## On the maximum gap near the Fermi level and defect formation energy of point defects in crystals that contain germanium

The table lists the maximum gap near the Fermi level and defect formation energy of 9 point defects in crystals that contain germanium, calculated with PBE in VASP 6.6.1.

```
crystal    crystal structure                                             defect  max. gap near the Fermi level (eV)  defect formation energy (eV)
Si3Ge5                  P3m1  Ge-on-Si antisite (site 2 of 3), cell of 32 atoms                                0.29                        -0.106
Si2Ge                     Cm  Si-on-Ge antisite (site 3 of 4), cell of 36 atoms                                0.44                        -0.094
Si5Ge                   P3m1                  Li interstitial, cell of 25 atoms                                0.59                         0.341
SiGe3S8                   C2          S vacancy (site 1 of 4), cell of 23 atoms                                1.06                         1.255
Si13Ge3                   Cm                   H interstitial, cell of 33 atoms                                0.39                         1.478
Hf2SiGeO8                I-4                   O interstitial, cell of 25 atoms                                4.36                         2.465
Ge2SiN4                 Imma                Ge-on-Si antisite, cell of 28 atoms                                2.29                         2.529
CaGe2O5                  P-1          O vacancy (site 5 of 5), cell of 31 atoms                                2.15                         3.607
Si3Ge3N8                 P-6                  Ge interstitial, cell of 29 atoms                                2.65                         5.291
```

In most cases, where the maximum gap near the Fermi level is larger, the defect formation energy is higher too. Compare the Li interstitial in Si5Ge and the H interstitial in Si13Ge3: the first has the larger maximum gap near the Fermi level, 0.59 eV against 0.39 eV, but its defect formation energy is lower, 0.341 eV against 1.478 eV. The tendency also fails for the O interstitial in Hf2SiGeO8 and the O vacancy in CaGe2O5. Of the two, the O interstitial in Hf2SiGeO8 has the larger maximum gap near the Fermi level, at 4.36 eV against 2.15 eV, while its defect formation energy (2.465 eV) is lower than that of the O vacancy in CaGe2O5 (3.607 eV). No crystal here exceeds the Ge interstitial in Si3Ge3N8 in defect formation energy, and none falls below the Ge-on-Si antisite in Si3Ge5.